Results for crystals that contain zirconium: mean nearest-neighbour distance, minimum optical phonon frequency and maximum zone-centre phonon frequency without LO shift

The table below lists the mean nearest-neighbour distance, minimum optical phonon frequency and maximum zone-centre phonon frequency without LO shift of 6 crystals that contain zirconium. I calculated all values with GFN1-xTB in tblite.

| crystal | structure | mean nearest-neighbour distance (Å) | min. optical phonon at Γ (cm⁻¹) | max. phonon at Γ, no LO shift (cm⁻¹) |
|---|---|---|---|---|
| ZrSi5N8 | R-3m | 1.86 | 154 | 756 |
| ZrSi3Ge3C | P3m1 | 2.27 | 35 | 847 |
| ZrTaW2S8 | Pmm2 | 2.43 | 20 | 401 |
| ZrTi6N7 | C2/m | 2.04 | 127 | 477 |
| ZrV4N5 | I4/mmm | 1.93 | −108 | 550 |
| ZrTi3Se8 | C222 | 2.48 | −63 | 260 |

- In most cases, the crystal with the larger mean nearest-neighbour distance has the lower maximum zone-centre phonon frequency without LO shift.
- I note an exception in ZrSi3Ge3C and ZrV4N5: ZrSi3Ge3C has the larger mean nearest-neighbour distance (2.27 Å, against 1.93 Å for ZrV4N5), while its maximum zone-centre phonon frequency without LO shift of 847 cm⁻¹ is higher than the 550 cm⁻¹ of ZrV4N5.
- In this table ZrSi3Ge3C has the highest maximum zone-centre phonon frequency without LO shift, 847 cm⁻¹, and ZrTi3Se8 the lowest, 260 cm⁻¹.

Where the table gives a negative phonon frequency, the frequency is in fact imaginary. I take this to mean that the structure cannot be stable in this form.